Lattice parameter b, density, lattice parameter c and product of resistivity and mean free path across a set of crystals of space group Fmmm

Using the unnamed code with r2SCAN, the lattice parameter b, density, lattice parameter c and product of resistivity and mean free path were calculated for 9 crystals of space group Fmmm, and the results are collected in the table below.

| crystal | b (Å) | density (g/cm³) | c (Å) | resistivity × mean free path (×10⁻¹⁶ Ω m²) |
|---|---|---|---|---|
| TaMoSi | 8.46 | 11.1 | 8.6059 | 11.27 |
| ZrMoSi | 8.39 | 7.3 | 9.0760 | 14.87 |
| HfMoSi | 8.44 | 10.4 | 8.9793 | 14.17 |
| Sn | 5.64 | 7.2 | 5.8014 | 6.23 |
| TiMoSi | 8.29 | 6.4 | 8.5960 | 13.04 |
| ZrTaSi | 8.79 | 9.6 | 9.1608 | 14.75 |
| NbMoSi | 8.43 | 7.8 | 8.6322 | 11.16 |
| TaNbSi | 8.74 | 10.3 | 8.7476 | 19.87 |
| HfTaSi | 8.79 | 12.6 | 9.0788 | 14.89 |

Among these crystals, the product of resistivity and mean free path is largest for TaNbSi (19.87 ×10⁻¹⁶ Ω m²) and smallest for Sn (6.23 ×10⁻¹⁶ Ω m²). When the crystals are compared, those with a larger product of resistivity and mean free path usually also show a larger lattice parameter c, though there may be exceptions. TaNbSi and ZrTaSi go against this tendency. TaNbSi has the larger product of resistivity and mean free path of the two (19.87 ×10⁻¹⁶ Ω m² against 14.75 ×10⁻¹⁶ Ω m²), but its lattice parameter c (8.7476 Å) is smaller than that of ZrTaSi (9.1608 Å). The 4 crystals that contain tantalum have a mean product of resistivity and mean free path of 15.20 ×10⁻¹⁶ Ω m², while the others have a mean product of resistivity and mean free path of 11.89 ×10⁻¹⁶ Ω m². The series TiMoSi 13.04 ×10⁻¹⁶ Ω m², ZrMoSi 14.87 ×10⁻¹⁶ Ω m², HfMoSi 14.17 ×10⁻¹⁶ Ω m² changes only one element, which moves down a group of the periodic table. The product of resistivity and mean free path does not change in a single direction along it.